## Table of density and mean nearest-neighbour distance for crystals of space group I4/m

Here we give the density and mean nearest-neighbour distance of 14 crystals of space group I4/m. The values come from SevenNet-l3i5+D3(BJ) calculations in SevenNet. The mean atomic mass comes from the formula alone, not from the calculations.

| crystal | density (g/cm³) | mean nearest-neighbour distance (Å) | mean atomic mass (u) |
|---|---|---|---|
| AsF5 | 3.36 | 1.76 | 28.32 |
| Li2BiF5 | 4.34 | 1.96 | 39.73 |
| Ca2TiSnO6 | 4.74 | 2.06 | 34.27 |
| Ca2TaGaO6 | 6.06 | 2.07 | 42.68 |
| Sr2TiSnO6 | 5.71 | 2.10 | 43.78 |
| Sr2HfTiO6 | 6.44 | 2.11 | 49.76 |
| Sr2TiPbO6 | 6.51 | 2.11 | 52.63 |
| Sr2ZrTiO6 | 5.22 | 2.11 | 41.03 |
| Sr2TaGaO6 | 6.97 | 2.12 | 52.19 |
| Sr2HfSnO6 | 6.94 | 2.18 | 56.84 |
| Sr2ZrHfO6 | 6.46 | 2.19 | 54.09 |
| Ba2ZrPbO6 | 7.14 | 2.26 | 66.91 |
| Ba2ZrHfO6 | 7.14 | 2.26 | 64.04 |
| Li2BiCl5 | 3.47 | 2.43 | 50.01 |

In most cases, a crystal with a higher mean atomic mass also has a larger mean nearest-neighbour distance. This is a tendency, not a law. Compare Sr2HfSnO6 and Li2BiCl5: mean atomic mass 56.84 u and 50.01 u, mean nearest-neighbour distance 2.18 Å and 2.43 Å. Here the crystal with the higher mean atomic mass has the smaller mean nearest-neighbour distance, against the trend.